Here we have 9 point defects in crystals that contain sulfur. Their density of states near the Fermi level and defect formation energy were computed with PBEsol, using VASP 6.6.1.

| crystal | crystal structure | defect | DOS within 0.4 eV of the Fermi level (states/eV per atom) | defect formation energy (eV) |
|---|---|---|---|---|
| ReMoTe2S2 | Imm2 | Te interstitial, cell of 25 atoms | 0.33 | 3.6 |
| Co3S4 | Fd-3m | S interstitial, cell of 29 atoms | 0.53 | 3.4 |
| TaSn2SeS5 | – | Sn vacancy, sheet, cell of 35 atoms | 0.15 | 3.2 |
| NaCu4S4 | P-3m1 | Na vacancy, cell of 35 atoms | 0.31 | 1.8 |
| Ni3S4 | Fd-3m | S-on-Ni antisite (4-fold site), cell of 28 atoms | 0.54 | 1.6 |
| ZnCuS2 | P3m1 | Cu-on-Zn antisite, +2% biaxial strain in the (0001) plane, cell of 36 atoms | 0.57 | 1.3 |
| In2Co3S2 | R-3m | N interstitial, cell of 29 atoms | 0.56 | 0.9 |
| NiSbS | P2_13 | S-on-Sb antisite, cell of 24 atoms | 0.49 | 0.6 |
| Al2CuS4 | – | S vacancy (next to 3 Cu), sheet, cell of 27 atoms | 0.27 | 0.2 |

The highest density of states near the Fermi level in the table belongs to the Cu-on-Zn antisite in ZnCuS2 (0.57 states/eV per atom), the lowest to the Sn vacancy in TaSn2SeS5 (0.15 states/eV per atom). In this table, the density of states near the Fermi level and the defect formation energy show no clear relation to each other. The S interstitial in Co3S4 and the S-on-Ni antisite in Ni3S4 have nearly the same density of states near the Fermi level (0.53 states/eV per atom and 0.54 states/eV per atom), but clearly different defect formation energies: 3.4 eV against 1.6 eV.

The defects are neutral, and their energies are for atoms exchanged with the pure elements.